### The maximum atomic spin moment and density of states near the Fermi level of point defects in crystals that contain silicon

Using VASP 6.6.1 and PBEsol, we obtained the maximum atomic spin moment and density of states near the Fermi level of 8 point defects in crystals that contain silicon, listed in the table that follows.

```
crystal     crystal structure                                                              defect  max. spin moment of an atom (μB)  DOS within 0.4 eV of the Fermi level (states/eV per atom)
Mn5Si3               P6_3/mcm                                                            16.7% Sb                             3.166                                                      0.886
CoSi                CsCl type                                                            12.5% Pt                             0.404                                                      0.760
SiGe3Sn4                 P3m1  Mn-doped, +3% biaxial strain in the (0001) plane, cell of 32 atoms                             3.537                                                      0.244
ThCo2Si2               I4/mmm                                          Al-doped, cell of 25 atoms                             0.426                                                      0.779
WSi2                   I4/mmm                                                              10% Fe                             2.511                                                      0.407
TiMo3Si2C2               P3m1                                                            8.33% Fe                             1.024                                                      0.529
MnFe2Si               Heusler                                          Co-doped, cell of 32 atoms                             2.493                                                      0.800
UOs2Si2                I4/mmm                                          Sb-doped, cell of 40 atoms                             1.611                                                      1.204
```

Comparing the maximum atomic spin moment with the density of states near the Fermi level, no clear trend emerges across these crystals. WSi2 with 10% Fe (2.511 μB) and Co-doped MnFe2Si (2.493 μB) match closely in maximum atomic spin moment. Their density of states near the Fermi level, however, is 0.407 states/eV per atom and 0.800 states/eV per atom, respectively. Looking at the density of states near the Fermi level, the largest value belongs to Sb-doped UOs2Si2 (1.204 states/eV per atom) and the smallest to Mn-doped SiGe3Sn4 (0.244 states/eV per atom).